In this example, 10 crystals of space group Fm-3m are compared. Their formation energy, lattice parameter a and density were calculated with RPBE, using VASP. No calculation is needed for the mean atomic mass, since it follows from the formula of each crystal.

\begin{tabular}{lrrrr}
\hline
crystal & formation energy (eV/atom) & a (Å) & density (g/cm³) & mean atomic mass (u) \\
\hline
SrCaTi2O6 & -2.9213 & 7.901 & 4.3 & 31.94 \\
BaSrTi2O6 & -2.9172 & 8.042 & 5.3 & 41.67 \\
LaYTi2O6 & -2.8735 & 7.913 & 5.6 & 41.95 \\
Ba2TaAlO6 & -2.7805 & 8.121 & 7.2 & 57.86 \\
SrMgTi2O6 & -2.6333 & 7.851 & 4.2 & 30.37 \\
SrTi2PbO6 & -2.5409 & 7.974 & 6.4 & 48.65 \\
Cs2TaVS6 & -0.6627 & 9.832 & 4.8 & 69.01 \\
Cu6PdPt & -0.1283 & 7.527 & 10.6 & 85.35 \\
NiCu6Pt & -0.0546 & 7.423 & 10.3 & 79.38 \\
NbW7C8 & 0.1544 & 8.816 & 14.3 & 92.24 \\
\hline
\end{tabular}

The formation energy ranges from -2.9213 eV/atom for SrCaTi2O6 to 0.1544 eV/atom for NbW7C8. As a rule, crystals with a higher formation energy are seen to have a higher mean atomic mass as well, although there are exceptions.

Not all crystals follow the trend, as SrMgTi2O6 and BaSrTi2O6 show. The formation energy is higher for SrMgTi2O6 (-2.6333 eV/atom versus -2.9172 eV/atom), but the mean atomic mass of SrMgTi2O6, 30.37 u, is lower than that of BaSrTi2O6, 41.67 u. If only the 6 crystals that contain oxygen are considered, a mean formation energy of -2.7778 eV/atom is obtained, compared with -0.1728 eV/atom for the remaining crystals.

Some of the crystals considered here exist only on paper, and calculations of this kind cannot show whether all of them can be made.